### Point defects in crystals that contain indium with their computed maximum shift of a host atom and outward shift of the neighbours

This entry collects 8 point defects in crystals that contain indium. For each one, the maximum shift of a host atom and outward shift of the neighbours were calculated with PET-MAD-S 1.6, and the runs were done in UPET.

| crystal | crystal structure | defect | max. shift of a host atom (Å) | mean outward shift of neighbours (Å) |
|---|---|---|---|---|
| AlGaIn2O6 | Cm | Al-on-In antisite (6-fold site), cell of 30 atoms | 0.25 | −0.15 |
| Ga2In2As3P | Pmm2 | In-on-P antisite, cell of 32 atoms | 0.25 | 0.18 |
| GaInSb2 | R3m | Sb-on-Ga antisite, cell of 28 atoms | 0.21 | 0.20 |
| Ca2In8Ag | P4/mmm | Ag vacancy, cell of 43 atoms | 0.16 | −0.16 |
| GaIn2As3 | P3m1 | Ga-on-In antisite (site 2 of 2), cell of 24 atoms | 0.14 | −0.12 |
| GaInAs2 | R3m | As-on-In antisite, cell of 28 atoms | 0.10 | −0.06 |
| In2Ag9Au | P4/mmm | Ag vacancy (site 1 of 4), cell of 23 atoms | 0.09 | −0.04 |
| GaIn4AsP4 | R3m | As-on-P antisite (site 1 of 4), cell of 30 atoms | 0.07 | 0.06 |

The outward shift of the neighbours spans a range from −0.16 Å for the Ag vacancy in Ca2In8Ag up to 0.20 Å for the Sb-on-Ga antisite in GaInSb2, which mark the smallest and largest values in the set. There is no clear trend linking the outward shift of the neighbours to the maximum shift of a host atom in this set.